Substitution energy and gap between filled and empty levels across point defects in crystals that contain titanium

The table below lists the substitution energy and gap between filled and empty levels of 8 point defects in crystals that contain titanium, all calculated with r2SCAN+D3(BJ)-ATM in the unnamed plane-wave code.

| crystal | crystal structure | defect | substitution energy (eV) | gap between filled and empty levels (eV) |
|---|---|---|---|---|
| ZrTiSe2S2 | P3m1 | Br-doped, cell of 24 atoms | −0.2 | 0.0 |
| Sr3Ti2O7 | I4/mmm | Zr-doped, cell of 48 atoms | −0.1 | 2.4 |
| TiS2 | CdI2 type | Nb-doped, cell of 27 atoms | 1.0 | 0.0 |
| Hf3TiO8 | P-43m | Y-doped, cell of 48 atoms | 2.3 | 0.0 |
| ZrHf2TiO8 | P-42m | Ta-doped, cell of 48 atoms | 3.1 | 0.3 |
| TiZnO3 | R-3 | Hg-doped, cell of 40 atoms | 3.3 | 3.3 |
| SrTiO3 | I4/mcm | Mg-doped, cell of 40 atoms | 6.5 | 0.0 |
| TiO2 | Pnma | As-doped, cell of 24 atoms | 7.2 | 0.1 |

The substitution energy does not follow the gap between filled and empty levels in any recognisable pattern across this set.

The defect energies are for neutral defects, with the atoms exchanged with the pure elements.